Here we compare 12 crystals that contain aluminium by their longitudinal speed of sound and bulk modulus. All values come from calculations with r2SCAN+rVV10 in VASP.

| crystal | structure | longitudinal speed of sound (km/s) | bulk modulus (GPa) |
|---|---|---|---|
| InAlSb2 | P-4m2 | 4.17 | 51.7 |
| Lu2MgAl | Heusler | 4.07 | 63.5 |
| AlGa2SbAs2 | P3m1 | 4.92 | 67.1 |
| Al2In2SbP3 | Pm | 5.32 | 69.9 |
| AlGa2SbP2 | P3m1 | 5.66 | 75.5 |
| Al2In2AsP3 | Pm | 5.70 | 77.3 |
| Al3As2P | I-4m2 | 6.62 | 82.7 |
| Al2Ru | antifluorite | 6.15 | 138.3 |
| Al3Ir | Pmm2 | 5.60 | 167.5 |
| AlRu | CsCl type | 6.96 | 228.5 |
| TiAlRu2 | Heusler | 6.66 | 231.6 |
| TaAlRu2 | Heusler | 6.31 | 265.7 |

The lowest longitudinal speed of sound belongs to Lu2MgAl (4.07 km/s), the highest longitudinal speed of sound to AlRu (6.96 km/s). When we move to crystals whose bulk modulus is higher, the longitudinal speed of sound mostly becomes higher too. Al3Ir runs against this tendency: its bulk modulus is higher than that of Al2In2AsP3 (167.5 GPa against 77.3 GPa), yet its longitudinal speed of sound is lower (5.60 km/s against 5.70 km/s). Splitting the table, we find a mean longitudinal speed of sound of 6.52 km/s for the 4 crystals that contain ruthenium and of 5.26 km/s for all others.